### Crystals that contain vanadium and their calculated Young's modulus, Debye temperature and mean nearest-neighbour distance

All Young's modulus, Debye temperature and mean nearest-neighbour distance values for the 13 crystals that contain vanadium below were calculated in MACE at the MACE-MPA-0 level.

<table>
<tr><th>crystal</th><th>Young's modulus (GPa)</th><th>elastic Debye temperature (K)</th><th>mean nearest-neighbour distance (Å)</th></tr>
<tr><td>TiVC2 (P4/mmm)</td><td>486</td><td>940.49</td><td>2.12</td></tr>
<tr><td>Ti3VCN3 (Amm2)</td><td>433</td><td>883.95</td><td>2.08</td></tr>
<tr><td>Ta5V3N8 (Amm2)</td><td>410</td><td>559.81</td><td>2.14</td></tr>
<tr><td>NbVC (P4/nmm)</td><td>373</td><td>656.06</td><td>2.07</td></tr>
<tr><td>Ti2Nb2VN5 (R3m)</td><td>330</td><td>672.06</td><td>2.11</td></tr>
<tr><td>Ta3Nb3V2N8 (P3m1)</td><td>328</td><td>528.42</td><td>2.18</td></tr>
<tr><td>Hf2VRuO8 (Cmm2)</td><td>208</td><td>475.19</td><td>2.00</td></tr>
<tr><td>VCo2Si6 (P-3m1)</td><td>160</td><td>511.66</td><td>2.32</td></tr>
<tr><td>VCrAs2 (P-3m1)</td><td>139</td><td>387.49</td><td>2.51</td></tr>
<tr><td>TiVC (R3m)</td><td>95</td><td>378.36</td><td>2.06</td></tr>
<tr><td>Sc6VTe2 (P-62m)</td><td>73</td><td>285.98</td><td>2.88</td></tr>
<tr><td>VGeS4 (I4_1md)</td><td>70</td><td>334.06</td><td>2.31</td></tr>
<tr><td>VNiPt (P4/nmm)</td><td>60</td><td>187.54</td><td>2.42</td></tr>
</table>

There is a general tendency for the Debye temperature to be higher in crystals whose Young's modulus is higher. This is not without exceptions. Ta5V3N8, whose Young's modulus of 410 GPa is higher than that of Ti2Nb2VN5 (330 GPa), has a Debye temperature of 559.81 K, which is lower than the 672.06 K of Ti2Nb2VN5. At one end of the range stands TiVC2, whose Debye temperature of 940.49 K is the highest in the table, and at the other end VNiPt, with 187.54 K. Taken separately, the 4 crystals that contain titanium average 718.72 K in Debye temperature, and the rest average 436.25 K.